Below are 10 crystals that contain cadmium. Their effective electron mass and band gap come from PBE calculations carried out in CP2K. Before these calculations, the crystal structures had been relaxed with PBEsol. The mean atomic mass was obtained from the chemical formula rather than from the calculations.

\begin{tabular}{lrrrr}
\hline
crystal & structure & mean atomic mass (u) & electron mass (mₑ) & band gap (eV) \\
\hline
Cd3Te2Se & Cm & 112 & 0.06 & 0.6 \\
ZnCdHgS3 & P3m1 & 79 & 0.08 & 0.6 \\
ZnGa4CdSe8 & C2 & 78 & 0.14 & 1.1 \\
CdSn5O6 & Cm & 67 & 0.27 & 0.5 \\
Zn2In2CdO6 & R3m & 52 & 0.12 & 0.4 \\
ZnGa4CdO8 & F-43m & 42 & 0.22 & 2.1 \\
Cd3S3O10 & P2\_1 & 37 & 0.88 & 3.6 \\
ZnCdH2F2 & Cmmm & 36 & 0.34 & 0.9 \\
Sc4ZnCdO8 & R3m & 35 & 0.53 & 3.3 \\
TiCdH2O4 & Pm & 28 & 1.70 & 2.4 \\
\hline
\end{tabular}

The band gap ranges from 0.4 eV for Zn2In2CdO6 to 3.6 eV for Cd3S3O10. The effective electron mass and the band gap tend to rise together: a larger effective electron mass usually means a larger band gap. CdSn5O6 and ZnGa4CdSe8 go against this tendency: CdSn5O6 has the larger effective electron mass (0.27 mₑ against 0.14 mₑ), yet its band gap, 0.5 eV, is smaller than that of ZnGa4CdSe8, 1.1 eV. Averaged over the 6 crystals that contain oxygen, the band gap is 2.0 eV. For the remaining crystals the mean is 0.8 eV.

A band gap from PBE is typically smaller than the measured one.